# Calculated surface energy and band gap: films that contain fluorine

For each of 10 films that contain fluorine, the table gives surface energy and band gap. These are r2SCAN results obtained with the unnamed code.

| crystal | crystal structure | film | surface energy (J/m²) | band gap (eV) |
|---|---|---|---|---|
| Li2VO2F(100) | C2/m | 8.8 Å | 2.04 | 0.000 |
| BaAgSeF(100) | P4/nmm | 8.6 Å | 0.62 | 1.612 |
| SrGeF6(110) | Fm-3m | 11.9 Å | 0.57 | 5.802 |
| KSrCO3F(11-20) | P-6m2 | 7.8 Å | 0.52 | 4.207 |
| CaZnBiF(100) | P4/nmm | 6.3 Å | 0.52 | 0.000 |
| CaF2(111) | fluorite | 9.4 Å | 0.49 | 7.567 |
| Ba6NO3F2(010) | C2/m | 17.6 Å | 0.43 | 0.000 |
| LiCu2F5(001) | Cmcm | 9.7 Å | 0.35 | 0.805 |
| CsAgF3(100) | I4/mcm | 6.3 Å | 0.33 | 0.000 |
| ThNa2F6(10-10) | P-62m | 20.7 Å | 0.32 | 7.213 |

In this table, surface energy does not follow band gap in any clear way.